Calculated net spin moment per atom and Fermi velocity of crystals that contain iron

This table collects calculated net spin moment per atom and Fermi velocity for 10 crystals that contain iron, obtained with rev-vdW-DF2 as implemented in VASP.

\begin{tabular}{lrrr}
\hline
crystal & structure & net moment per atom (μB) & mean Fermi velocity (×10⁵ m/s) \\
\hline
FeNi & CsCl type & 1.691 & 2.4 \\
FeCl2 & fluorite & 1.333 & 0.4 \\
FePt & CsCl type & 1.685 & 3.0 \\
FePd & CsCl type & 1.685 & 2.7 \\
Fe2AsCl & P4mm & 1.158 & 2.8 \\
FeCo3 & Pmm2 & 1.753 & 2.2 \\
FeTe & NiAs type & 0.819 & 3.0 \\
FePdAsCl & Pmm2 & 0.708 & 2.0 \\
ZnFePBr & R3m & 0.680 & 2.1 \\
Fe2TeSe & P4mm & 0.875 & 2.6 \\
\hline
\end{tabular}

Among these crystals, the largest net spin moment per atom belongs to FeCo3, at 1.753 μB, and the smallest to ZnFePBr, at 0.680 μB. No clear connection between Fermi velocity and net spin moment per atom appears in these data.